## Calculated Poisson's ratio and shear modulus for crystals that contain sulfur

Calculations with PBEsol, run in SIESTA 5.4.2, gave the Poisson's ratio and shear modulus of 14 crystals that contain sulfur, which are listed in the table.

| crystal | Poisson's ratio | shear modulus (GPa) |
|---|---|---|
| NbS (I4_1md) | 0.279 | 103 |
| ScS (rock salt) | 0.272 | 60 |
| Zn2NiCuS8 (P-1) | 0.298 | 47 |
| MgNi4S6 (R-3) | 0.362 | 37 |
| Pt4Se3S (Pm-3m) | 0.401 | 34 |
| Sn3Se2S (Immm) | 0.279 | 30 |
| Li8TeS3 (Pm-3m) | 0.194 | 27 |
| InCd2CuS4 (I-42m) | 0.355 | 22 |
| ZnHgS2 (P3m1) | 0.379 | 17 |
| ScAgS2 (P3m1) | 0.419 | 14 |
| Cd8Te4Se3S (P3m1) | 0.383 | 13 |
| Cd8Te4SeS3 (P3m1) | 0.393 | 12 |
| CuS (zinc blende) | 0.439 | 12 |
| Au2S (Pn-3m) | 0.490 | 2 |

On the whole, the Poisson's ratio was lower where the shear modulus was higher, although the tendency was not strict. Comparing Zn2NiCuS8 with Li8TeS3 went against the tendency: the shear modulus of Zn2NiCuS8 was higher (47 GPa against 27 GPa), yet its Poisson's ratio was higher (0.298 against 0.194). Likewise, InCd2CuS4 had a Poisson's ratio of 0.355 while Pt4Se3S had one of 0.401, which was higher, even though Pt4Se3S had the higher shear modulus (34 GPa against 22 GPa).